## Results for point defects in crystals that contain oxygen: maximum atomic spin moment and gap between filled and empty levels

This table covers 12 point defects in crystals that contain oxygen. For each of them it gives the maximum atomic spin moment and gap between filled and empty levels. The values come from HSE06+D3(BJ) calculations run in the unnamed code. The calculations used structures relaxed earlier with PBEsol.

| crystal | crystal structure | defect | max. spin moment of an atom (μB) | gap between filled and empty levels (eV) |
|---|---|---|---|---|
| ThO2 | I4/mmm | N-doped, −2% biaxial strain in the (001) plane, cell of 24 atoms | 0.66 | 0.00 |
| MgZnO2 | C2/m | Mg vacancy, cell of 47 atoms | 0.24 | 0.00 |
| MgZnSn2O6 | R3 | Cu-doped, cell of 40 atoms | 0.69 | 0.00 |
| LaLuY2O6 | Pm | Y vacancy (4-fold site), cell of 29 atoms | 0.65 | 0.00 |
| ScZnInO4 | R3m | Zn vacancy, cell of 48 atoms | 0.39 | 0.00 |
| Mg2Zn3CdO6 | R3 | Mg vacancy (site 2 of 2), cell of 23 atoms | 0.41 | 0.06 |
| ScAlO3 | R3c | Al vacancy, cell of 39 atoms | 0.54 | 0.87 |
| TaNbAl2O8 | Cm | Zn-doped, cell of 36 atoms | 0.41 | 1.17 |
| ZnSi2SnO7 | C2 | B-doped, cell of 33 atoms | 0.36 | 1.88 |
| NbVO5 | Cc | Cl-doped, cell of 28 atoms | 0.66 | 2.20 |
| HfTi3O8 | Cm | 4.17% N | 0.57 | 2.22 |
| TiSnO4 | Cmmm | V-doped, cell of 24 atoms | 0.81 | 3.09 |

The largest maximum atomic spin moment in the table belongs to V-doped TiSnO4, with 0.81 μB. The smallest belongs to the Mg vacancy in MgZnO2, with 0.24 μB. No clear tendency links the gap between filled and empty levels to the maximum atomic spin moment here. Split the table into the 5 crystals that contain zinc and the others. The mean maximum atomic spin moment is 0.42 μB in the first group. It is 0.61 μB in the second.